### Computed volume per atom and density for crystals of space group R-3c

The values below are calculated with PBE in the unnamed code and cover the volume per atom and density of 9 crystals of space group R-3c. The mean atomic mass is fixed by the formula and needs no calculation.

| crystal | mean atomic mass (u) | volume per atom (Å³) | density (g/cm³) |
|---|---|---|---|
| HfB3 | 52.7 | 10.1 | 8.6 |
| Ga2O3 | 37.5 | 10.1 | 6.2 |
| Re | 186.2 | 15.6 | 19.9 |
| LaAlO3 | 42.8 | 11.2 | 6.4 |
| Mg3O2 | 21.0 | 12.5 | 2.8 |
| Be3P | 14.5 | 11.8 | 2.0 |
| Cd3F2 | 75.0 | 19.9 | 6.3 |
| Na | 23.0 | 37.6 | 1.0 |
| Al | 27.0 | 17.6 | 2.6 |

The density ranges from 1.0 g/cm³ for Na to 19.9 g/cm³ for Re. A higher density largely goes together with a higher mean atomic mass, though not for every pair of crystals. The tendency does not hold for HfB3 and Cd3F2. With a density of 8.6 g/cm³, HfB3 exceeds Cd3F2 (6.3 g/cm³) in this respect, but its mean atomic mass of 52.7 u is lower than that of Cd3F2, which is 75.0 u. HfB3 has the lighter atoms, yet Cd3F2 has the lower density. This follows from the volumes per atom, 19.9 Å³ for Cd3F2 and 10.1 Å³ for HfB3: dividing mass by volume per atom gives the lower density for Cd3F2.